**Mean nearest-neighbour distance and band gap across sheets that contain platinum**

All values in the following table come from PBEsol calculations in GPAW 26.7.0 and give the mean nearest-neighbour distance and band gap of 10 sheets that contain platinum.

| crystal | mean nearest-neighbour distance (Å) | band gap (eV) |
|---|---|---|
| NbPtSnS6 | 2.42 | 0.000 |
| NbPtSnSe5S | 2.52 | 0.000 |
| Pd2PtSeS5 | 2.38 | 1.274 |
| TiPtTe3S | 2.53 | 0.000 |
| HfPtTe2S2 | 2.51 | 0.000 |
| Pt2Sn2TeSe3S4 | 2.48 | 0.406 |
| PdPtTe2S2 | 2.35 | 1.089 |
| ZrPtTe2S2 | 2.51 | 0.000 |
| NbPtSnSe2S4 | 2.47 | 0.000 |
| Pd2Pt2TeSe3S4 | 2.30 | 1.189 |

Looking at the mean nearest-neighbour distance, the values span from 2.30 Å for Pd2Pt2TeSe3S4 to 2.53 Å for TiPtTe3S. The band gap and the mean nearest-neighbour distance broadly move in opposite directions here, with a larger band gap typically paired with a smaller mean nearest-neighbour distance. The tendency does not hold for Pt2Sn2TeSe3S4 and NbPtSnS6. Although the band gap of Pt2Sn2TeSe3S4 is larger (0.406 eV against 0.000 eV), its mean nearest-neighbour distance is larger than that of NbPtSnS6 (2.48 Å against 2.42 Å).